The table summarizes the refractive index, volume per atom and band gap computed for 7 crystals with the cubic perovskite structure that contain oxygen, using the r2SCAN+D3(BJ) method as implemented in the unnamed code. The mean atomic mass is not a calculated result but follows directly from the chemical formula.

```
crystal,long-wavelength refractive index,volume per atom (Å³),mean atomic mass (u),band gap (eV)
MgTiO3,2.353,10.9,24,2.52
SrSiO3,1.914,9.7,33,3.92
SrTiO3,2.372,11.8,37,2.28
LiTaO3,2.162,12.1,47,2.87
KTaO3,2.214,12.6,54,2.64
RbTaO3,2.268,13.0,63,2.53
TaAgO3,2.402,12.3,67,2.39
```

Among the crystals listed, TaAgO3 exhibits the highest refractive index, at 2.402, while SrSiO3 exhibits the lowest, at 1.914. As a general tendency, crystals whose band gap is larger have a lower refractive index. One counterexample is found in TaAgO3, whose band gap is larger than that of SrTiO3 (2.39 eV against 2.28 eV) while its refractive index is higher (2.402 against 2.372).